**Crystals that contain germanium compared by volume per atom and formation energy**

The table lists volume per atom and formation energy for 17 crystals that contain germanium. All values were calculated with rev-vdW-DF2 in CP2K.

```
crystal             volume per atom (Å³)  formation energy (eV/atom)
ScGe4Bi3Te10 (Pm)                  33.12                       -0.31
Ge7Sn3Pb2 (Cm)                     30.31                        0.17
GaGe2SbTe5 (R3m)                   30.26                       -0.14
Ca2GaGe (Amm2)                     25.79                       -0.63
LaAlGe (I4_1md)                    23.79                       -0.73
GePb4C3 (Amm2)                     23.26                        1.29
SiGe3 (R3m)                        23.02                        0.02
Ge4Se7S (P3m1)                     22.99                       -0.15
Ge2SnC (R3m)                       20.33                        0.51
ZnGeS3 (R3m)                       19.57                       -0.41
ZrTiGe2 (Amm2)                     18.00                       -0.53
Si6GeSn2C3 (Cm)                    17.80                        0.40
Hf2TaSi2Ge4 (C222)                 16.90                       -0.38
TiAlGeN (P-6m2)                    16.70                       -0.51
Mo4SiGe7 (Pm)                      16.05                       -0.15
ZrW3Si4Ge (Cm)                     15.23                       -0.02
GeN2 (Pa-3)                         8.93                        0.11
```

Formation energy and volume per atom show no clear relation in this table. ScGe4Bi3Te10 has the largest volume per atom in the table, 33.12 Å³. GeN2 has the smallest volume per atom, 8.93 Å³.